# Calculated formation energy, density and volume per atom of crystals of space group I4/mmm that contain hydrogen

Calculated values of formation energy, density and volume per atom for 9 crystals of space group I4/mmm that contain hydrogen are collected in the table. The calculations used r2SCAN in GPAW 26.7.0.

| crystal | formation energy (eV/atom) | density (g/cm³) | volume per atom (Å³) |
|---|---|---|---|
| Na2PdH4 | −0.321 | 2.885 | 12.9 |
| Ca2CdH6 | −0.306 | 3.229 | 11.3 |
| TiH2 | −0.544 | 3.885 | 7.1 |
| Ca2HgH6 | −0.216 | 4.630 | 11.4 |
| Li2PtH4 | −0.475 | 5.331 | 9.5 |
| Ba2HgH6 | −0.342 | 5.838 | 15.2 |
| Ag2PdH4 | 0.163 | 7.237 | 10.7 |
| HgPb2H6 | 0.499 | 9.123 | 12.6 |
| HfH2 | −0.535 | 11.534 | 8.7 |

- Here, knowing the density of a crystal says little about its volume per atom.
- Formula used: density = mean atomic mass / volume per atom, times 1.6605 to convert from u/Å³ to g/cm³.
- Of the crystals in the table, HfH2 has the highest density, 11.534 g/cm³, and Na2PdH4 the lowest density, 2.885 g/cm³.